Below you find the maximum atomic spin moment and maximum gap near the Fermi level for 9 point defects in crystals that contain nitrogen. The numbers are calculated values. We used mBJ in VASP. The crystal structures were relaxed beforehand with a different method, r2SCAN.

```
crystal	crystal structure	defect	max. spin moment of an atom (μB)	max. gap near the Fermi level (eV)
ScInN2	R-3m	In vacancy, cell of 27 atoms	0.4	2.143
ScAlInN3	P3m1	Zn-doped, cell of 24 atoms	0.2	2.049
ScN	zinc blende	Pb-doped, cell of 32 atoms	0.2	1.871
Si3N4	Fd-3m	3.12% C	0.3	3.415
MgSnN2	R3m	C-doped, cell of 28 atoms	0.5	0.706
Si3Sn3N8	P-6	C-doped, cell of 28 atoms	0.4	2.510
NaSi2N3	Cmc2_1	16.7% Cd	0.4	3.382
YScInN3	P3m1	Sr-doped, cell of 24 atoms	0.2	1.679
Ti2N2O	Cc	25% C	0.3	1.077
```

Knowing the maximum atomic spin moment of a crystal in this table does not tell you much about its maximum gap near the Fermi level. Among the crystals that contain silicon, 3 in all, the mean maximum gap near the Fermi level is 3.102 eV. Among the others it is 1.587 eV. Of all crystals here, Si3N4 with 3.12% C has the largest maximum gap near the Fermi level: 3.415 eV. C-doped MgSnN2 has the smallest maximum gap near the Fermi level: 0.706 eV.